The following table gives maximum zone-centre phonon frequency without LO shift and lattice thermal conductivity at 300 K for 10 crystals of two elements. The values were obtained from rev-vdW-DF2 calculations performed with VASP 6.6.1.

| crystal | max. phonon at Γ, no LO shift (cm⁻¹) | lattice thermal conductivity at 300 K (W/(m K)) |
|---|---|---|
| CdBr2 (R-3m) | 159.31 | 1.6 |
| InS (R-3m) | 284.71 | 9.1 |
| GaSe (P-6m2) | 296.95 | 12.2 |
| HfS2 (CdI2 type) | 328.45 | 12.4 |
| GaS (R-3m) | 353.65 | 19.3 |
| WS2 (P6_3/mmc) | 430.38 | 125.3 |
| AlS (R-3m) | 489.86 | 26.0 |
| PtO2 (CdI2 type) | 554.43 | 253.8 |
| BSe (P-3m1) | 1026.86 | 68.7 |
| BS (P-3m1) | 1030.01 | 136.9 |

Among the crystals listed, BS has the highest maximum zone-centre phonon frequency without LO shift (1030.01 cm⁻¹) and CdBr2 the lowest (159.31 cm⁻¹). In general, the maximum zone-centre phonon frequency without LO shift is higher where the lattice thermal conductivity at 300 K is higher, although the trend is not strict.

WS2 and AlS run against this tendency. The lattice thermal conductivity at 300 K of WS2 is higher (125.3 W/(m K) against 26.0 W/(m K)), yet its maximum zone-centre phonon frequency without LO shift is lower (430.38 cm⁻¹ against 489.86 cm⁻¹). In the series AlS 489.86 cm⁻¹, GaS 353.65 cm⁻¹, InS 284.71 cm⁻¹, where one element moves down its group, the maximum zone-centre phonon frequency without LO shift falls at each step.